Survey of volume per atom and shear modulus in crystals that contain niobium

We ran SevenNet-0 calculations in SevenNet for 14 crystals that contain niobium. The table gives the resulting volume per atom and shear modulus for each of them.

```
crystal	volume per atom (Å³)	shear modulus (GPa)
TaNbC2 (C2/m)	11.346	133.4
NbC (WC type)	11.899	111.6
Ba2TiNbO6 (P4/mmm)	13.794	82.1
ScNb2VB4 (P1)	11.295	79.0
Ti2NbAlC2 (P3m1)	13.136	74.0
TaNbP2 (Pmm2)	16.078	70.4
TiNbAl2Ru4 (P4/mmm)	14.482	59.3
ZrNbO4 (Pmmm)	12.829	58.4
NbAlCo2 (P4/mmm)	13.112	45.5
Nb5VNi2 (P-4m2)	15.978	40.2
LaYNb2O8 (C2)	13.570	37.5
Nb2Al5Cu2Rh5 (P4mm)	14.053	32.5
TiTaNbAl9 (Fmm2)	15.992	26.1
Nb4AgBiO12 (P-1)	18.696	17.1
```

The largest volume per atom belongs to Nb4AgBiO12 and the smallest volume per atom to ScNb2VB4, with 18.696 Å³ and 11.295 Å³ respectively. The shear modulus and the volume per atom pull in opposite directions. A higher shear modulus usually means a smaller volume per atom. Compare TaNbP2 with LaYNb2O8: the shear modulus is higher for TaNbP2 (70.4 GPa against 37.5 GPa), while the volume per atom is larger (16.078 Å³ against 13.570 Å³). Ba2TiNbO6 does not follow the tendency either. Its shear modulus of 82.1 GPa is higher than the 58.4 GPa of ZrNbO4, while its volume per atom of 13.794 Å³ is larger than that of ZrNbO4, which is 12.829 Å³. The mean volume per atom is 12.127 Å³ among the 3 crystals that contain carbon and 14.534 Å³ among the rest.